# Gap between filled and empty levels and defect formation energy of point defects in crystals that contain tellurium

The gap between filled and empty levels and defect formation energy below are computed values. We got them with r2SCAN+D3(BJ) in the unnamed code, for 8 point defects in crystals that contain tellurium.

\begin{tabular}{lrrrr}
\hline
crystal & crystal structure & defect & gap between filled and empty levels (eV) & defect formation energy (eV) \\
\hline
Mo4Te3S5 & P3m1 & Mo vacancy (site 1 of 4), cell of 35 atoms & 0.00 & 4.141 \\
BiSb3Te5Se & R3m & Sb vacancy (site 3 of 3), cell of 29 atoms & 0.00 & 1.760 \\
Bi3SbTe6 & R3m & Te interstitial, cell of 31 atoms & 0.50 & 1.671 \\
HfTe5 & Cmcm & Hf vacancy, cell of 35 atoms & 0.00 & 1.581 \\
ZnHg2Te3 & C2 & Hg vacancy, −2\% biaxial strain in the (100) plane, cell of 23 atoms & 0.00 & 1.300 \\
BiSb5Te9 & Cm & Sb-on-Te antisite (site 9 of 9), cell of 30 atoms & 0.00 & 0.858 \\
ThTe2I2 & C2/m & Te vacancy (site 2 of 2), cell of 29 atoms & 1.19 & 0.690 \\
Zn4CdTeSe4 & R3m & Li interstitial, cell of 31 atoms & 0.00 & 0.177 \\
\hline
\end{tabular}

What about the gap between filled and empty levels and the defect formation energy? In this table I don't see a clear link between them. The defects are neutral. Their energies are for atoms exchanged with the pure elements.